The table lists the maximum atomic spin moment and density of states near the Fermi level of 13 point defects in crystals that contain platinum. All values were calculated with r2SCAN in the unnamed code. Before these calculations, the structures had been relaxed with PBE.

```
crystal     crystal structure                                        defect  max. spin moment of an atom (μB)  DOS within 0.4 eV of the Fermi level (states/eV per atom)
MnPt3              Cu3Au type                    Cu-doped, cell of 32 atoms                             4.086                                                       0.74
Mn5Pt2Re               P4/mmm  Pt vacancy (next to 12 Mn), cell of 31 atoms                             3.807                                                       0.76
VPt3               Cu3Au type                    Fe-doped, cell of 32 atoms                             3.641                                                       0.88
FePt                     R-3m                  Pt vacancy, cell of 31 atoms                             3.229                                                       0.81
CoNiPdPt                 Pmmm                                      12.5% Al                             2.302                                                       0.81
CoNiPt                   P3m1           Co-on-Ni antisite, cell of 27 atoms                             2.166                                                       0.98
CoPtSi2                Pmc2_1                    Mn-doped, cell of 32 atoms                             1.590                                                       0.25
TiAl2CoPt2               Amm2                     W-doped, cell of 36 atoms                             1.327                                                       0.52
Al3CoNiPt                C2/m                    Ir-doped, cell of 24 atoms                             1.294                                                       0.29
Al2CoPt                P4/mmm                    Zn-doped, cell of 32 atoms                             1.073                                                       0.26
NiPt                   P4/mmm              H interstitial, cell of 33 atoms                             0.992                                                       1.00
Ni3Pt              Cu3Au type              C interstitial, cell of 33 atoms                             0.943                                                       1.13
CoPtSiGe                   Pm             Co interstitial, cell of 33 atoms                             0.879                                                       0.32
```

The maximum atomic spin moment does not follow the density of states near the Fermi level in any consistent way here. The 7 crystals that contain cobalt have a mean maximum atomic spin moment of 1.519 μB. For the others, the mean is 2.783 μB. The maximum atomic spin moment is largest for Cu-doped MnPt3, at 4.086 μB, and smallest for the Co interstitial in CoPtSiGe, at 0.879 μB.